Table of mean nearest-neighbour distance, work function and surface energy for films with (001) faces

Listed below are 8 films with (001) faces with their mean nearest-neighbour distance, work function and surface energy. These are calculated values, obtained with r2SCAN+SOC in the unnamed plane-wave code.

```
crystal        crystal structure    film  mean nearest-neighbour distance (Å)  work function (eV)  surface energy (J/m²)
ThB12(001)                 Fm-3m   7.6 Å                                 1.76                4.98                   3.66
HfTi4N4(001)                I4/m   4.2 Å                                 2.08                2.67                   1.63
Hf2TiCN2(001)             I4/mmm   6.9 Å                                 2.17                2.18                   1.21
HfC(001)               rock salt   7.0 Å                                 2.26                3.82                   1.91
Cu3Sn(001)                  Pmmn  14.3 Å                                 2.59                4.57                   0.89
Nb2W(001)                 I4/mmm   4.9 Å                                 2.71                3.51                   2.58
Nb(001)                      bcc  11.4 Å                                 2.79                3.48                   2.49
InTe(001)              rock salt  12.6 Å                                 3.04                4.39                   0.22
```

The surface energy does not follow the work function in any clear way here. The 3 crystals that contain hafnium have a mean work function of 2.89 eV, the others one of 4.19 eV. The largest work function belongs to ThB12(001) (4.98 eV), and the smallest work function to Hf2TiCN2(001) (2.18 eV).